We look at 13 crystals that contain cobalt in this table. The formation energy and maximum atomic spin moment were calculated with PBEsol, using VASP 6.6.1. Mean atomic mass comes straight from the chemical formula, not from the calculations.

```
crystal                formation energy (eV/atom)  mean atomic mass (u)  max. spin moment of an atom (μB)
MnCoPt6 (P4mm)                            -0.1774                 160.5                              3.65
CdCoTe2 (Cm)                               0.0314                 106.6                              1.53
LuMnCo (Imma)                             -0.1910                  96.3                              1.03
Co4PtRu2Si2Ge2 (P3m1)                     -0.2773                  75.9                              1.04
Fe6CoPt (R-3m)                            -0.0237                  73.6                              2.73
ZrHfCoNi3Si4 (P2)                         -0.8576                  61.7                              0.51
FeCo3Ni3Ge (P4mm)                         -0.1260                  60.2                              2.50
Co3Ni4Cu (P2/m)                            0.0419                  59.4                              1.66
Fe3Co10Ni (P3m1)                           0.0435                  58.3                              2.14
Mn2Fe5Co (C2/m)                            0.0612                  56.0                              2.24
AlCo3 (Cu3Au type)                        -0.1818                  50.9                              1.28
Y3CoO6 (P-62m)                            -2.7593                  42.2                              2.41
Mg2Co (CdI2 type)                          0.2838                  35.8                              1.23
```

In this table, the maximum atomic spin moment and the formation energy show no clear relation.